## Calculated Debye temperature, longitudinal speed of sound, mean nearest-neighbour distance and shear modulus of crystals of two elements

The table lists the Debye temperature, longitudinal speed of sound, mean nearest-neighbour distance and shear modulus of 8 crystals of two elements, calculated with optB88-vdW in CP2K.

| crystal | structure | elastic Debye temperature (K) | longitudinal speed of sound (km/s) | mean nearest-neighbour distance (Å) | shear modulus (GPa) |
|---|---|---|---|---|---|
| PdTe | zinc blende | 51.8 | 3.149 | 2.65 | 1 |
| CdSe | zinc blende | 170.5 | 3.478 | 2.69 | 13 |
| SrCa3 | Cu3Au type | 178.2 | 3.576 | 3.98 | 7 |
| TaP | rock salt | 361.9 | 5.182 | 2.54 | 82 |
| TaP | I4_1md | 427.2 | 5.688 | 2.54 | 117 |
| PdP2 | Pa-3 | 511.6 | 6.641 | 2.28 | 88 |
| BP | wurtzite | 1069.2 | 11.342 | 1.97 | 164 |
| BP | zinc blende | 1069.4 | 11.341 | 1.97 | 164 |

Across the table, the mean nearest-neighbour distance tends to be smaller in crystals whose longitudinal speed of sound is higher. The tendency does not hold for SrCa3 and PdTe. Although the longitudinal speed of sound of SrCa3, 3.576 km/s, is higher than that of PdTe, 3.149 km/s, its mean nearest-neighbour distance of 3.98 Å is larger than the 2.65 Å of PdTe.